Results for crystals of space group P4/mmm that contain silicon: elastic constant C13, elastic constant C33, Fermi velocity and longitudinal speed of sound

The table lists elastic constant C13, elastic constant C33, Fermi velocity and longitudinal speed of sound for 13 crystals of space group P4/mmm that contain silicon. All values were calculated with PBEsol in VASP 6.6.1.

```
crystal  C13 (GPa)  C33 (GPa)  mean Fermi velocity (×10⁵ m/s)  longitudinal speed of sound (km/s)
LuIn2Si      56.73        101                             7.5                                3.71
PdRuSi2     193.20        243                             5.3                                5.95
PdMoSi2     139.00        319                             3.9                                5.63
HfCo2Si     149.81        331                             2.9                                5.34
ZrSiC2      109.58        337                             7.0                                8.47
ZrSiCN       80.62        338                            10.7                                8.84
ZrTaSi2      39.68        362                             4.4                                5.38
NiRuSi2     182.92        364                             4.8                                6.73
HfTaSi2      41.09        368                             4.9                                4.81
MnSi2       110.83        374                             5.1                                8.12
TaNbSi2      48.48        403                             5.5                                5.55
TiSiCN      143.87        433                             6.8                                9.63
FeSi2       105.21        484                             2.4                                8.59
```

For these crystals, the longitudinal speed of sound and the Fermi velocity appear unrelated. Splitting the table, the 3 crystals that contain carbon average 8.2 ×10⁵ m/s in Fermi velocity. The others average 4.7 ×10⁵ m/s. ZrSiC2 and FeSi2 have nearly the same longitudinal speed of sound, 8.47 km/s and 8.59 km/s. Their Fermi velocities differ clearly: 7.0 ×10⁵ m/s against 2.4 ×10⁵ m/s.